Table: formation energy and effective electron mass of crystals that contain oxygen

I've put the formation energy and effective electron mass of 13 crystals that contain oxygen into the table below. The figures come from r2SCAN calculations run in VASP 6.6.1. The mean atomic mass follows from the formula alone and needs no calculation of this kind.

```
crystal      structure  formation energy (eV/atom)  electron mass (mₑ)  mean atomic mass (u)
NbCuO3             R-3                       -2.12                2.50                  40.9
Y2Si2O7          Fd-3m                       -3.41                1.31                  31.5
ZrHfSnO6          P3m1                       -3.07                0.76                  53.8
Hf2ZnO5           Cmcm                       -3.28                0.49                  62.8
Sr3P2O8           R-3m                       -3.21                0.46                  34.8
Y2Ge2O7           C2/c                       -2.88                0.45                  39.6
Y5In3O12            P1                       -3.11                0.42                  49.0
Ba3In2Se3O3       Imm2                       -1.84                0.41                  84.2
NaBiSO          I4_1md                       -1.02                0.37                  70.0
HfSi2SnO8         Immm                       -2.74                0.37                  40.1
NaGaO2            R-3m                       -2.08                0.30                  31.2
GeSnO4         P-42_1m                       -1.84                0.22                  42.6
HfGeSn2O8        I-4m2                       -1.92                0.21                  51.4
```

The effective electron mass ranges from 0.21 mₑ for HfGeSn2O8 up to 2.50 mₑ for NbCuO3. If you compare two crystals, the one with the higher formation energy usually has the smaller effective electron mass. NbCuO3 has a higher formation energy than Sr3P2O8 (-2.12 eV/atom against -3.21 eV/atom), but its effective electron mass, 2.50 mₑ, is larger than that of Sr3P2O8, 0.46 mₑ. There's a further case with NaBiSO and HfGeSn2O8. Of the two, NaBiSO has the higher formation energy, -1.02 eV/atom compared with -1.92 eV/atom, but its effective electron mass of 0.37 mₑ is larger than the 0.21 mₑ of HfGeSn2O8. With a formation energy of -2.12 eV/atom, NbCuO3 is very close to NaGaO2 at -2.08 eV/atom. Their effective electron mass is another matter, at 2.50 mₑ and 0.30 mₑ respectively.